Calculated values of minimum direct gap and formation energy are given for 19 crystals that contain magnesium. All calculations were carried out in VASP at the rev-vdW-DF2 level.

```
crystal       structure  minimum direct gap (eV)  formation energy (eV/atom)
MgGeTe3              Pm                    0.327                     -0.2815
MgSnSe2            P4mm                    0.472                     -0.5980
MgIn2S4          P6_3mc                    0.551                     -0.8579
MgGeCS             Pmm2                    0.597                     -0.1278
MgGa2SiO6         P-6m2                    0.741                     -2.1822
MgPb5Se2S4         Amm2                    0.885                     -0.6483
Mg2In2Te2Se3      P-3m1                    1.129                     -0.7413
Mg3Sn5O8           P4mm                    1.247                     -1.8208
Mg2Sc2Te2S3       P-3m1                    1.709                     -1.2920
MgZnSeS             R3m                    1.802                     -1.1141
MgPbSe2             R3m                    1.831                     -0.8225
MgPb3O4            P4mm                    1.945                     -1.5285
SrMgI4             R-3m                    2.099                     -1.4838
MgGeSn2O6            R3                    2.115                     -1.8521
MgPb3O4            I4mm                    2.235                     -1.5208
Mg2SiSnN4           I-4                    2.361                     -0.8808
MgSi2GeO6            R3                    3.399                     -2.4686
Li2MgHgF6        P4/mmm                    3.737                     -2.3868
MgGeO3              R-3                    3.953                     -2.3491
```

The smallest minimum direct gap was calculated for MgGeTe3, 0.327 eV, whereas MgGeO3 reaches the largest minimum direct gap in the set, 3.953 eV. An inverse relation between formation energy and minimum direct gap is observed: a higher formation energy mostly goes with a smaller minimum direct gap. A counterexample is Mg2SiSnN4, whose formation energy (-0.8808 eV/atom) is higher than that of MgGa2SiO6 (-2.1822 eV/atom) but whose minimum direct gap (2.361 eV) is larger than the value for MgGa2SiO6 (0.741 eV).